## Films that contain selenium: ionisation energy, surface energy and minimum direct gap

Here we look at 8 films that contain selenium. For each one, the ionisation energy, surface energy and minimum direct gap were calculated with PBEsol, using VASP.

| crystal | crystal structure | film | ionisation energy (eV) | surface energy (J/m²) | minimum direct gap (eV) |
|---|---|---|---|---|---|
| In2SeS(100) | Pmn2_1 | 4.0 Å | 5.47 | 0.2 | 1.376 |
| MgZnSeS(11-20) | P3m1 | 7.9 Å | 6.15 | 0.4 | 2.621 |
| Pb3Te2Se(110) | I4/mmm | 6.3 Å | 4.40 | 0.2 | 0.972 |
| Zn5Se2S3(100) | C2 | 8.6 Å | 5.71 | 0.9 | 1.514 |
| HfCu2Se3(110) | C2/m | 3.7 Å | 5.44 | 0.5 | 1.141 |
| InCuSe2(110) | I-42d | 12.2 Å | 5.00 | 0.4 | 0.451 |
| Cd2SeS(010) | Pmc2_1 | 7.3 Å | 5.67 | 0.3 | 1.319 |
| Mg3HgSe2S2(11-20) | P3m1 | 8.3 Å | 6.05 | 0.4 | 2.003 |

- In most cases, a crystal whose ionisation energy is higher also has a larger minimum direct gap.
- Not every pair follows this. The minimum direct gap of InCuSe2(110) (0.451 eV) is smaller than that of Pb3Te2Se(110) (0.972 eV), even though InCuSe2(110) has a higher ionisation energy, 5.00 eV against 4.40 eV.
- The 5 crystals that contain sulfur have a mean ionisation energy of 5.81 eV, while the rest have a mean of 4.95 eV.